Computed formation energy, volume per atom and minimum direct gap across crystals of three elements

The table below lists the formation energy, volume per atom and minimum direct gap of 10 crystals of three elements, calculated with PBEsol in VASP.

| crystal | formation energy (eV/atom) | volume per atom (Å³) | minimum direct gap (eV) |
|---|---|---|---|
| Sc5B2N7 (C2/m) | −1.2666 | 10.8 | 0.91 |
| TiGe3O6 (P4/mmm) | −1.6724 | 10.9 | 1.87 |
| Y3In4N7 (C2/m) | −0.7404 | 13.3 | 1.29 |
| HfRhAs (half-Heusler) | −0.9829 | 18.0 | 0.45 |
| ScNbS4 (I-4) | −1.0400 | 26.6 | 2.06 |
| AlGaTe3 (Cm) | −0.2460 | 28.2 | 0.54 |
| CsRbH2 (R-3m) | −0.1885 | 28.3 | 2.28 |
| ZnIn2Te4 (I-4) | −0.3197 | 32.8 | 0.85 |
| Mg3CdTe4 (P-4m2) | −0.7091 | 33.6 | 1.82 |
| Cs4As3Cl3 (Cm) | −1.0658 | 40.3 | 0.46 |

Of all entries, CsRbH2 has the largest minimum direct gap at 2.28 eV, while HfRhAs has the smallest at 0.45 eV. No clear relation between minimum direct gap and volume per atom shows up in this table.